## Calculated maximum zone-centre phonon frequency without LO shift, volume per atom and minimum optical phonon frequency of crystals of space group Pmm2

The table below lists the calculated maximum zone-centre phonon frequency without LO shift, volume per atom and minimum optical phonon frequency of 8 crystals of space group Pmm2. All values were obtained with MACE-MPA-0 in MACE.

| crystal | max. phonon at Γ, no LO shift (cm⁻¹) | volume per atom (Å³) | min. optical phonon at Γ (cm⁻¹) |
|---|---|---|---|
| Al3SbAsP3 | 398.9 | 23.119 | 44.7 |
| InBSbAs | 404.3 | 22.815 | 60.5 |
| GaBSbP | 486.2 | 18.852 | 82.2 |
| Cd2CuSnO4 | 449.0 | 15.287 | 42.9 |
| BaTi2SnO6 | 809.3 | 15.247 | 86.9 |
| Zr2SnPbO6 | 663.7 | 15.175 | -79.6 |
| Ti2BrN | 351.5 | 14.386 | 66.4 |
| Ti7CoCu8 | 292.0 | 14.064 | 79.1 |

Comparing the maximum zone-centre phonon frequency without LO shift with the volume per atom across the table reveals no consistent pattern. The phonon frequencies below include a sign convention that is worth keeping in mind. An imaginary frequency is written as a negative number, and it shows that the structure is not stable in this form.